### Calculated Fermi velocity, net spin moment per atom and degree of spin polarisation near the Fermi level of crystals that contain iron

Each row is one of 9 crystals that contain iron, and the columns give its Fermi velocity, net spin moment per atom and degree of spin polarisation near the Fermi level as calculated with r2SCAN using VASP. The crystal structures were relaxed beforehand with another method, PBE.

| crystal | structure | mean Fermi velocity (×10⁵ m/s) | net moment per atom (μB) | degree of spin polarisation (%) |
|---|---|---|---|---|
| FeCoB2 | Amm2 | 2.20 | 0.269 | 29.6 |
| Li3Fe | Cu3Au type | 4.47 | 0.771 | 39.9 |
| CrFeAs2 | P-3m1 | 2.74 | 1.179 | 44.6 |
| FeNi2Pt | P3m1 | 3.76 | 1.197 | 61.9 |
| FePdPt | P3m1 | 5.05 | 1.274 | 54.1 |
| FeCoNi2 | P4mm | 3.67 | 1.522 | 65.3 |
| Fe2PdPt | P4mm | 4.67 | 1.671 | 43.0 |
| Fe2CoNi | R3m | 2.85 | 2.014 | 71.3 |
| FeCo3 | P-3m1 | 3.09 | 2.014 | 72.1 |

With 1.179 μB and 1.197 μB, CrFeAs2 and FeNi2Pt are close in net spin moment per atom, yet their degree of spin polarisation near the Fermi level is quite different, 44.6 % and 61.9 %. Compare the net spin moment per atom and degree of spin polarisation near the Fermi level columns: a larger net spin moment per atom tends to go with a higher degree of spin polarisation near the Fermi level. FeNi2Pt and Fe2PdPt break the rule: Fe2PdPt has a larger net spin moment per atom (1.671 μB against 1.197 μB) and still a lower degree of spin polarisation near the Fermi level (43.0 % against 61.9 %).